### Poisson's ratio and elastic constant C13 of crystals that contain indium

Here you find 15 crystals that contain indium, each with its Poisson's ratio and elastic constant C13. These numbers come from PW91 calculations run in SIESTA 5.4.2.

| crystal | structure | Poisson's ratio | C13 (GPa) |
|---|---|---|---|
| Sc2InN3 | I4/mmm | 0.226 | 116.89 |
| ScInN2 | R-3m | 0.256 | 87.43 |
| TaInO2 | P-6m2 | 0.277 | -4.40 |
| AlInO3 | R-3c | 0.278 | 82.82 |
| AlIn2SbAs2 | I-4m2 | 0.278 | 37.51 |
| InP | wurtzite | 0.281 | 32.27 |
| AlIn2SbP2 | I-4m2 | 0.283 | 42.96 |
| In2SbP | R3m | 0.285 | 25.75 |
| LuAlIn2 | P4/mmm | 0.287 | 41.46 |
| InH2F | P4/mmm | 0.290 | 9.19 |
| AlInO3 | R3m | 0.291 | 116.53 |
| Ba3In2Cl2O5 | I4/mmm | 0.300 | 33.67 |
| LuGaIn2 | P4/mmm | 0.316 | 46.39 |
| LuIn2Si | P4/mmm | 0.327 | 48.72 |
| LuIn2Ge | P4/mmm | 0.334 | 47.00 |

LuIn2Ge has the highest Poisson's ratio of all entries (0.334), while Sc2InN3 has the lowest (0.226). The elastic constant C13 does not follow the Poisson's ratio in any clear way in this set. A similar Poisson's ratio does not guarantee a similar elastic constant C13. LuAlIn2 and AlInO3 (R3m) have 0.287 and 0.291, but 41.46 GPa and 116.53 GPa.